**Calculated densities of states near the Fermi level for crystals that contain silicon**

In the following table, 8 crystals that contain silicon are compared by their densities of states near the Fermi level. These values come from calculations with PW91 in FLEUR. Before these calculations, the crystal structures were relaxed with PBEsol, which is another method. The column with the mean atomic mass follows from the formula alone and is not a calculated result.

| crystal | structure | DOS within 0.2 eV of the Fermi level (states/eV per atom) | mean atomic mass (u) |
|---|---|---|---|
| SiSn | R-3m | 0.238 | 73 |
| TiSi | Pnma | 0.300 | 38 |
| TiNiSi2 | Pmmn | 0.342 | 41 |
| Ta2NbSi6 | C222 | 0.369 | 69 |
| ZrTiSiGe | P2_1/m | 0.370 | 60 |
| NbSi2 | P6_422 | 0.388 | 50 |
| LaSi2 | I4_1/amd | 0.514 | 65 |
| Mo2Si2CN | Cmmm | 0.555 | 46 |

Among these crystals, the density of states near the Fermi level is highest for Mo2Si2CN (0.555 states/eV per atom) and lowest for SiSn (0.238 states/eV per atom). For this set of crystals, the density of states near the Fermi level does not follow the mean atomic mass in any obvious way.